Mean nearest-neighbour distance and surface energy across films with (010) faces that contain oxygen

This table holds calculated values of mean nearest-neighbour distance and surface energy for 6 films with (010) faces that contain oxygen. The calculations used MACE-MPA-0 and were run in MACE 0.3.16.

| crystal | crystal structure | film | mean nearest-neighbour distance (Å) | surface energy (J/m²) |
|---|---|---|---|---|
| ZrHfO4(010) | Pc | 15.7 Å | 2.02 | 0.98 |
| La2LuYO6(010) | Cm | 7.6 Å | 2.22 | 0.96 |
| LiTi2O4(010) | Imm2 | 6.0 Å | 1.93 | 0.60 |
| Li2TiO3(010) | Immm | 7.9 Å | 1.95 | 0.49 |
| Li2TaNbO6(010) | Amm2 | 9.8 Å | 1.91 | 0.31 |
| TeO2(010) | P2_12_12_1 | 7.7 Å | 1.89 | 0.31 |

The mean surface energy is 0.47 J/m² for the 3 crystals that contain lithium and 0.75 J/m² for the remaining ones. In most pairs of crystals, the one with the higher surface energy also has the larger mean nearest-neighbour distance. Compare ZrHfO4(010) and La2LuYO6(010): the surface energy is 0.98 J/m² for ZrHfO4(010) and 0.96 J/m² for La2LuYO6(010), while the mean nearest-neighbour distance is 2.02 Å and 2.22 Å. Against the tendency, the mean nearest-neighbour distance of ZrHfO4(010) is smaller.